# Table: surface energy and mean nearest-neighbour distance of films that contain calcium

Here you find 12 films that contain calcium, each with its surface energy and mean nearest-neighbour distance. These numbers come from PET-MAD-S 1.6+D3(BJ) calculations run in UPET.

| crystal | crystal structure | film | surface energy (J/m²) | mean nearest-neighbour distance (Å) |
|---|---|---|---|---|
| CaCl2(311) | fluorite | 10.0 Å | 0.42 | 2.67 |
| SrCa2F6(110) | Immm | 13.0 Å | 0.56 | 2.36 |
| CaF2(010) | Pnma | 3.6 Å | 0.60 | 2.23 |
| CaS(001) | rock salt | 11.3 Å | 0.66 | 2.81 |
| CaSeO3(110) | Pnma | 10.3 Å | 0.69 | 1.82 |
| Ca2PbF6(10-10) | P-3m1 | 6.8 Å | 0.82 | 2.24 |
| CaCd2As2(11-20) | P-3m1 | 8.7 Å | 0.93 | 2.72 |
| CaC2(010) | C2/c | 8.2 Å | 1.07 | 1.67 |
| Ba2CaMoO6(110) | Fm-3m | 6.0 Å | 1.22 | 2.09 |
| CaLiP(10-10) | P-62m | 18.0 Å | 1.30 | 2.70 |
| CaAgP(10-10) | P-62m | 12.0 Å | 1.35 | 2.69 |
| CaLi2SiO4(100) | I-42m | 7.6 Å | 1.42 | 1.78 |

For these crystals, the surface energy and the mean nearest-neighbour distance appear to be unrelated. The largest mean nearest-neighbour distance in the table belongs to CaS(001), with 2.81 Å, and the smallest to CaC2(010), with 1.67 Å.